**Films with (10-10) faces: ionisation energy and band gap**

Calculated values (LDA, CP2K) of the ionisation energy and band gap are listed for 6 films with (10-10) faces. All structures were first relaxed with PBEsol.

```json
[
  {"crystal": "AlN(10-10)", "crystal structure": "wurtzite", "film": "5.4 Å", "ionisation energy (eV)": 5.938, "band gap (eV)": 2.664},
  {"crystal": "SiC(10-10)", "crystal structure": "P6_3mc", "film": "10.7 Å, H-capped", "ionisation energy (eV)": 4.946, "band gap (eV)": 2.615},
  {"crystal": "ScAl2InO6(10-10)", "crystal structure": "P-3m1", "film": "11.2 Å", "ionisation energy (eV)": 6.070, "band gap (eV)": 1.808},
  {"crystal": "AlAs(10-10)", "crystal structure": "wurtzite", "film": "6.9 Å", "ionisation energy (eV)": 5.489, "band gap (eV)": 1.576},
  {"crystal": "GaSb(10-10)", "crystal structure": "wurtzite", "film": "7.5 Å", "ionisation energy (eV)": 4.687, "band gap (eV)": 0.472},
  {"crystal": "InAs(10-10)", "crystal structure": "wurtzite", "film": "14.9 Å", "ionisation energy (eV)": 4.926, "band gap (eV)": 0.346}
]
```

Of all entries, ScAl2InO6(10-10) has the highest ionisation energy and GaSb(10-10) the lowest: 6.070 eV and 4.687 eV. Crystals with a higher ionisation energy mostly have a larger band gap as well.

ScAl2InO6(10-10) and AlN(10-10) go against this. ScAl2InO6(10-10) has the higher ionisation energy (6.070 eV against 5.938 eV), yet its band gap is smaller: 1.808 eV against 2.664 eV. For the 3 crystals that contain aluminium, the ionisation energy averages 5.832 eV. For the remaining crystals it averages 4.853 eV.